Below are longitudinal speed of sound, transverse speed of sound and formation energy of 7 crystals that contain tin. All values were calculated with r2SCAN in the unnamed plane-wave code.

| crystal | longitudinal speed of sound (km/s) | transverse speed of sound (km/s) | formation energy (eV/atom) |
|---|---|---|---|
| Sn4TeSeS6 (R3m) | 4.016 | 2.341 | -0.4375 |
| GeSn (wurtzite) | 4.319 | 2.558 | 0.0482 |
| SiGe4Sn3 (P-43m) | 4.672 | 2.791 | 0.0586 |
| Co2IrSn3 (Cmmm) | 5.009 | 2.794 | -0.0449 |
| SiSn (Imm2) | 5.087 | 2.997 | 0.2131 |
| CdCu2SnTe4 (Aem2) | 3.374 | 1.651 | -0.2164 |
| ZnSnO3 (R3c) | 6.692 | 3.505 | -1.7432 |

Transverse speed of sound is highest for ZnSnO3 (3.505 km/s) and lowest for CdCu2SnTe4 (1.651 km/s). The ranking by longitudinal speed of sound matches the ranking by transverse speed of sound entry for entry.